### Results for films that contain oxygen: ionisation energy, band gap and electron affinity

For 10 films that contain oxygen, the ionisation energy, band gap and electron affinity were calculated with SCAN, using VASP 6.6.1, and the results are collected in the table. The structures used here had been relaxed beforehand with a different method, PBEsol.

```
crystal,crystal structure,film,ionisation energy (eV),band gap (eV),electron affinity (eV)
MgWO4(110),I4_1/amd,9.5 Å,7.622,4.326,3.297
MgO(001),rock salt,6.3 Å,5.496,4.073,1.423
TiO2(100),C2/m,5.8 Å,8.330,3.763,4.567
SiGeO4(110),I4_1md,4.3 Å,9.105,3.710,5.395
ZrO2(001),I4_1/amd,13.3 Å,6.181,3.643,2.538
HfTiO4(110),I4_1md,7.1 Å,7.984,2.896,5.088
Al3InO6(0001),–,"9 Å, In at the surface",4.667,2.392,2.276
ZrGeO4(100),Cmmm,13.1 Å,8.194,1.599,6.595
NbNO(100),I4_1md,5.9 Å,6.482,1.578,4.904
SnO2(001),–,"8 Å, O at the surface",7.608,1.065,6.542
```

Crystals with a higher ionisation energy tend to have a larger electron affinity as well. The ionisation energy of TiO2(100) is higher than that of SnO2(001), 8.330 eV compared with 7.608 eV, and still its electron affinity is smaller: 4.567 eV for TiO2(100), 6.542 eV for SnO2(001). The comparison of MgWO4(110) with NbNO(100) shows yet another exception of the same kind. With 7.622 eV, MgWO4(110) has the higher ionisation energy (against 6.482 eV for NbNO(100)), and still its electron affinity, 3.297 eV, is smaller than the 4.904 eV obtained for NbNO(100). Of all crystals in the table, SiGeO4(110) has the highest ionisation energy, at 9.105 eV, and Al3InO6(0001) the lowest, at 4.667 eV.